### Comparison of point defects in crystals that contain tantalum by density of states near the Fermi level and substitution energy

Calculated values of density of states near the Fermi level and substitution energy for 14 point defects in crystals that contain tantalum are collected in the table. All calculations used r2SCAN and were run in GPAW.

```
crystal    crystal structure                      defect  DOS within 0.4 eV of the Fermi level (states/eV per atom)  substitution energy (eV)
TiTaAl6               P4/mmm  Sn-doped, cell of 32 atoms                                                       0.26                      0.80
ZrTa2C3                P-3m1   N-doped, cell of 36 atoms                                                       0.27                     −1.39
Hf2Ta2CN3              P-6m2  Mo-doped, cell of 32 atoms                                                       0.29                      2.56
TaNbC2                  R-3m   B-doped, cell of 28 atoms                                                       0.32                      0.06
TiTa2MoC2               P3m1   W-doped, cell of 24 atoms                                                       0.36                      0.59
Ta3NbC4                P-6m2  Cl-doped, cell of 32 atoms                                                       0.36                      3.06
TaNb2CN2                P3m1  Bi-doped, cell of 24 atoms                                                       0.38                      7.25
TaNbMo2P4               Amm2  Pb-doped, cell of 24 atoms                                                       0.43                      5.02
TaW2MoN4               P-3m1   V-doped, cell of 32 atoms                                                       0.43                     −0.39
Ta2NbIr              Heusler  Hf-doped, cell of 32 atoms                                                       0.48                      0.96
Ti3TaSi4                Pmmm   W-doped, cell of 32 atoms                                                       0.53                      1.13
Ta2Si                 I4/mcm  Sc-doped, cell of 24 atoms                                                       0.54                      0.05
Ta2W                  P4/mmm  Hf-doped, cell of 24 atoms                                                       0.90                      0.43
TaV2             cubic Laves  Hf-doped, cell of 24 atoms                                                       1.49                      0.64
```

Between the substitution energy and the density of states near the Fermi level of these crystals there is no clear connection.

Energies are for neutral defects, with the pure elements as the source and sink of exchanged atoms.